## Sheets that contain chlorine: electron affinity, minimum direct gap and layer spacing

Below you will find 8 sheets that contain chlorine with their electron affinity, minimum direct gap and layer spacing, all of them computed with rev-vdW-DF2 in Quantum ESPRESSO 7.5.

```
crystal                       form  electron affinity (eV)  minimum direct gap (eV)  layer spacing (Å)
Ge2NCl                    2 layers                   4.811                    1.154             10.133
ZrNCl                     2 layers                   4.968                    2.111              9.241
PbCl2      turned 180°, Cl over Cl                   4.572                    3.313              6.726
CdCl2         parallel, Cl over Cl                   4.503                    3.614              6.533
AgPb4ClO4                 2 layers                   3.214                    2.615              6.298
MgCl2                     2 layers                   2.596                    5.793              5.862
ZnGeCl6                   2 layers                   5.520                    2.315              5.816
CaCl2                     2 layers                   2.713                    5.801              5.730
```

- Ge2NCl has the largest layer spacing in the table, 10.133 Å, and CaCl2 the smallest, 5.730 Å.
- As a rule, a larger minimum direct gap goes with a smaller layer spacing in this table, with some exceptions.
- CdCl2 and ZnGeCl6 go against this. The minimum direct gap of CdCl2 is larger (3.614 eV against 2.315 eV), but its layer spacing is larger than that of ZnGeCl6 (6.533 Å against 5.816 Å).